### Results for films with (11-20) faces: surface energy and mean nearest-neighbour distance

Below are 7 films with (11-20) faces with their surface energy and mean nearest-neighbour distance. All values were calculated with r2SCAN using VASP 6.6.1.

| crystal | crystal structure | film | surface energy (J/m²) | mean nearest-neighbour distance (Å) |
|---|---|---|---|---|
| BaNa2S2(11-20) | P-3m1 | 9.1 Å | 0.57 | 2.8037 |
| CdSnAs2(11-20) | R-3m | 6.0 Å | 0.66 | 2.6892 |
| InP(11-20) | wurtzite | 8.3 Å | 0.64 | 2.5166 |
| AlGaIn3P5(11-20) | R3m | 8.1 Å | 0.74 | 2.4120 |
| NiIrSi4(11-20) | R-3m | 3.9 Å | 1.46 | 2.2902 |
| TaB2(11-20) | P6/mmm | 4.6 Å | 2.60 | 1.9801 |
| Al4PN3(11-20) | P3m1 | 8.2 Å | 1.01 | 1.9005 |

The largest mean nearest-neighbour distance in the table belongs to BaNa2S2(11-20), at 2.8037 Å, and the smallest mean nearest-neighbour distance belongs to Al4PN3(11-20), at 1.9005 Å. Crystals with a larger mean nearest-neighbour distance tend to have a lower surface energy. CdSnAs2(11-20) and InP(11-20) go against the trend. With 2.6892 Å against 2.5166 Å, CdSnAs2(11-20) has the larger mean nearest-neighbour distance, yet its surface energy of 0.66 J/m² is higher than the 0.64 J/m² of InP(11-20).